In this section we look at 9 crystals of three elements, whose band gap and mean nearest-neighbour distance were calculated with vdW-DF3-opt2 in Quantum ESPRESSO 7.5 and are given in the table below. The mean atomic mass listed in the table follows from the formula of each crystal and does not depend on the calculations.

```
crystal   structure  band gap (eV)  mean atomic mass (u)  mean nearest-neighbour distance (Å)
Zr3MoSi2       Fmm2            0.0                  71.0                                2.687
AlWO4          Cmmm            0.0                  45.8                                1.906
MgGeAs2       I-42d            0.5                  61.7                                2.502
ZrHfS4        P-3m1            0.7                  66.3                                2.555
AlIn2P3        Imm2            1.1                  58.3                                2.434
LaSO           Cmce            1.4                  62.3                                2.299
LiNbO3         P4mm            1.9                  29.6                                1.931
ScBN2          P3m1            2.0                  20.9                                1.694
Li2HfF6       P-31m            7.6                  34.0                                2.013
```

The mean nearest-neighbour distance is largest for Zr3MoSi2, where it reaches 2.687 Å, and smallest for ScBN2, where it comes to 1.694 Å. In most cases, a crystal with a higher mean atomic mass also has a larger mean nearest-neighbour distance, though this should be read as a tendency rather than a strict rule. AlWO4 is one case that doesn't fit. Its mean atomic mass of 45.8 u is higher than the 29.6 u of LiNbO3. Its mean nearest-neighbour distance of 1.906 Å is smaller than the 1.931 Å of LiNbO3.